## Crystals that contain lanthanum: formation energy and mean nearest-neighbour distance

For 10 crystals that contain lanthanum I have computed the formation energy and mean nearest-neighbour distance with revPBE, using SIESTA. The results are collected in the table below.

| crystal | structure | formation energy (eV/atom) | mean nearest-neighbour distance (Å) |
|---|---|---|---|
| La5Bi3 | P6_3/mcm | -0.8247 | 3.3535 |
| LaNiPtSi2 | I4mm | -0.8162 | 2.5520 |
| LaCuAsCl | R3m | -0.8650 | 2.4286 |
| LaAgO3 | cubic perovskite | -1.3889 | 2.2419 |
| LaTaSi2O8 | I-4m2 | -2.7855 | 1.7637 |
| CaLa2CrO6 | R-3 | -2.8234 | 2.0756 |
| LaGa2 | P6/mmm | -0.6939 | 2.8146 |
| LaScO3 | cubic perovskite | -3.2950 | 2.2189 |
| LaBi | rock salt | -1.0479 | 3.3566 |
| LaInBi | I4_1md | -0.4602 | 3.1850 |

The highest formation energy in the table belongs to LaInBi and the lowest to LaScO3. By and large, mean nearest-neighbour distance and formation energy move in the same direction in this table. I note an exception in LaBi and LaNiPtSi2. Although LaBi has a larger mean nearest-neighbour distance (3.3566 Å) than LaNiPtSi2 (2.5520 Å), its formation energy of -1.0479 eV/atom is lower than the -0.8162 eV/atom found for LaNiPtSi2.